Below are PET-OMAD-S values of linear thermal expansion coefficient at 300 K, lattice parameter a and formation energy for 9 crystals of space group I-42d that contain arsenic, all calculated with UPET.

```
crystal  linear thermal expansion at 300 K (×10⁻⁶/K)  a (Å)  formation energy (eV/atom)
Al2AsP                                          3.11   5.57                     −0.4988
GaAlAs2                                         4.43   5.67                     −0.3665
Ga2AsP                                          3.94   5.55                     −0.3560
MgSnAs2                                         3.16   6.09                     −0.2688
In2AsP                                          3.80   5.99                     −0.1997
ZnSnAs2                                         6.22   5.84                     −0.1480
ZnGeAs2                                         7.42   5.66                     −0.1284
CdSiAs2                                         6.53   5.88                     −0.0973
CdSnAs2                                         5.69   6.10                     −0.0872
```

The linear thermal expansion coefficient at 300 K is usually larger where the formation energy is higher. Exceptions exist. One is MgSnAs2, whose formation energy of −0.2688 eV/atom is higher than the −0.3665 eV/atom of GaAlAs2, while its linear thermal expansion coefficient at 300 K of 3.16 ×10⁻⁶/K is smaller than the 4.43 ×10⁻⁶/K of GaAlAs2. Here the linear thermal expansion coefficient at 300 K does not rise or fall monotonically along the group: Al2AsP 3.11 ×10⁻⁶/K, Ga2AsP 3.94 ×10⁻⁶/K, In2AsP 3.80 ×10⁻⁶/K. The linear thermal expansion coefficient at 300 K is largest for ZnGeAs2, at 7.42 ×10⁻⁶/K, and smallest for Al2AsP, at 3.11 ×10⁻⁶/K. For the 3 crystals that contain phosphorus, the mean linear thermal expansion coefficient at 300 K comes to 3.62 ×10⁻⁶/K. The other crystals average 5.58 ×10⁻⁶/K.